### Bulk modulus, formation energy, volume per atom and density of crystals that contain barium

Each of the 6 crystals that contain barium in the table has its bulk modulus, formation energy, volume per atom and density listed, as calculated with PBE+D3(BJ) in SIESTA.

```json
[
  {"crystal": "Ba2LaSbO6 (C2/m)", "bulk modulus (GPa)": 117, "formation energy (eV/atom)": -2.69, "volume per atom (Å³)": 16.5, "density (g/cm³)": 6.354},
  {"crystal": "BaLiTeF (P4/nmm)", "bulk modulus (GPa)": 42, "formation energy (eV/atom)": -2.49, "volume per atom (Å³)": 24.2, "density (g/cm³)": 4.997},
  {"crystal": "Ba2InSbO6 (P4/mmm)", "bulk modulus (GPa)": 119, "formation energy (eV/atom)": -2.14, "volume per atom (Å³)": 15.0, "density (g/cm³)": 6.716},
  {"crystal": "Ba2NaClO6 (Fm-3m)", "bulk modulus (GPa)": 96, "formation energy (eV/atom)": -1.56, "volume per atom (Å³)": 13.2, "density (g/cm³)": 5.415},
  {"crystal": "BaNaSrClO6 (F-43m)", "bulk modulus (GPa)": 101, "formation energy (eV/atom)": -1.56, "volume per atom (Å³)": 12.5, "density (g/cm³)": 5.043},
  {"crystal": "BaLiP (P-62m)", "bulk modulus (GPa)": 40, "formation energy (eV/atom)": -0.99, "volume per atom (Å³)": 25.0, "density (g/cm³)": 3.875}
]
```

There is a tendency for the density to be higher in crystals whose bulk modulus is higher. The tendency does not hold for BaNaSrClO6 and Ba2NaClO6. The bulk modulus of BaNaSrClO6 is higher, at 101 GPa against 96 GPa, but its density is lower: 5.043 g/cm³ against 5.415 g/cm³. The highest bulk modulus in the table belongs to Ba2InSbO6, at 119 GPa. At the other end is BaLiP, with 40 GPa.